The table below lists the bulk modulus and density of 7 crystals of three elements, as calculated with PET-MAD-S 1.6+D3(BJ) in UPET 0.3.1.

```
crystal     structure  bulk modulus (GPa)  density (g/cm³)
HfTiBr8            P2                  13              4.7
Mg3ZnI8         P-3m1                  18              4.8
KLaBr4           R-3m                  22              4.0
GeBiTe3         P-31m                  24              6.6
YAgSe2           P3m1                  57              5.7
ZrPtGe   half-Heusler                 150             10.3
Y3In5N8          Cmm2                 169              7.5
```

Of the crystals in the table, Y3In5N8 has the highest bulk modulus, at 169 GPa, and HfTiBr8 has the lowest, at 13 GPa. A tendency is apparent: where the density is higher, the bulk modulus is usually higher as well. The tendency is not followed by HfTiBr8 and KLaBr4. Here HfTiBr8 has the higher density, 4.7 g/cm³ compared with 4.0 g/cm³, while its bulk modulus of 13 GPa is lower than the value of 22 GPa for KLaBr4.